**Results for crystals of 5 elements: effective hole mass and band gap**

The following table holds calculated effective hole mass and band gap for 7 crystals of 5 elements. The calculations used r2SCAN and were run in the unnamed plane-wave code. Before these calculations, the structures were relaxed with PBEsol. Only the mean atomic mass comes from the formula. It is not an outcome of the calculations.

```
crystal        structure  hole mass (mₑ)  mean atomic mass (u)  band gap (eV)
Ag2As2TeSe2S3         Cm             0.5                  74.7           0.38
Al3Ga2InAs4P2         P1             0.2                  58.1           1.66
Al3Ga2InAs2P4         P1             0.3                  50.7           1.71
Cs4ZrHfIBr11          Cm             1.1                 100.4           2.82
ScAlGa4In2O12         P1             1.0                  38.6           2.85
LiAsP3HO10            C2             1.2                  21.0           5.01
LuScSiGeO7            P1             2.6                  39.3           5.22
```

A larger band gap is, for the most part, accompanied by a larger effective hole mass. Compare Al3Ga2InAs4P2 and Ag2As2TeSe2S3: the first has the larger band gap, 1.66 eV against 0.38 eV, but its effective hole mass is smaller, 0.2 mₑ against 0.5 mₑ. Taking the 3 crystals that contain oxygen as a group, their mean effective hole mass is 1.6 mₑ, against 0.5 mₑ for all others.

Calculations of this kind do not show whether all of these crystals can be made, and some of them exist only on paper.